**Electron affinity, band gap and ionisation energy across films that contain oxygen**

The table holds calculated electron affinity, band gap and ionisation energy for 9 films that contain oxygen. All runs used revTPSS in VASP. Structures had been relaxed with PBE prior to these runs.

```
crystal,crystal structure,film,electron affinity (eV),band gap (eV),ionisation energy (eV)
Rh2O3(0001),R-3c,7.0 Å,4.391,0.4,4.84
ZrO2(100),P4_2/nmc,5.4 Å,2.117,2.8,4.91
Ta2O5(010),Pmmn,19.7 Å,4.499,1.1,5.62
BaSrZrHfO6(100),I-4,8.8 Å,1.982,3.8,5.74
In2O3(0001),–,"10 Å, In at the surface",4.971,1.4,6.39
YTaO4(010),C2/c,16.6 Å,3.407,3.7,7.10
Ga2O3(0001),R-3c,6.8 Å,4.128,3.0,7.10
ZrTiO4(100),P2_1,9.9 Å,4.594,2.7,7.28
GeSnO4(100),Cmmm,13.1 Å,7.242,0.8,8.03
```

Crystals with a larger band gap mostly have a smaller electron affinity, though not in every case. Compare In2O3(0001) with Rh2O3(0001): In2O3(0001) has the larger band gap (1.4 eV versus 0.4 eV), but an electron affinity (4.971 eV) that is larger than that of Rh2O3(0001) (4.391 eV). For band gap, the range runs from 0.4 eV for Rh2O3(0001) up to 3.8 eV for BaSrZrHfO6(100).